In the table that follows, 6 films with (001) faces are listed together with their mean nearest-neighbour distance, work function and surface energy. These values were not measured but calculated, with PBEsol in GPAW.

| crystal | crystal structure | film | mean nearest-neighbour distance (Å) | work function (eV) | surface energy (J/m²) |
|---|---|---|---|---|---|
| CsO2(001) | I4/mmm | 10.7 Å | 1.85 | 4.21 | 0.12 |
| Co(001) | fcc | 3.5 Å | 2.35 | 4.76 | 2.91 |
| Si(001) | I4_1/amd | 6.6 Å | 2.42 | 4.33 | 1.13 |
| TiSi2(001) | Cmcm | 3.6 Å | 2.45 | 4.36 | 1.94 |
| ZnCu2(001) | Cmcm | 3.7 Å | 2.49 | 4.45 | 1.58 |
| Nb4GaSe8(001) | F-43m | 5.2 Å | 2.51 | 4.89 | 0.46 |

As a tendency, the mean nearest-neighbour distance increased along with the work function across the table. This did not hold for Co(001) and TiSi2(001). The work function of Co(001) was larger (4.76 eV against 4.36 eV), while its mean nearest-neighbour distance was smaller (2.35 Å against 2.45 Å). Of all the crystals listed, Nb4GaSe8(001) had the largest work function and CsO2(001) the smallest.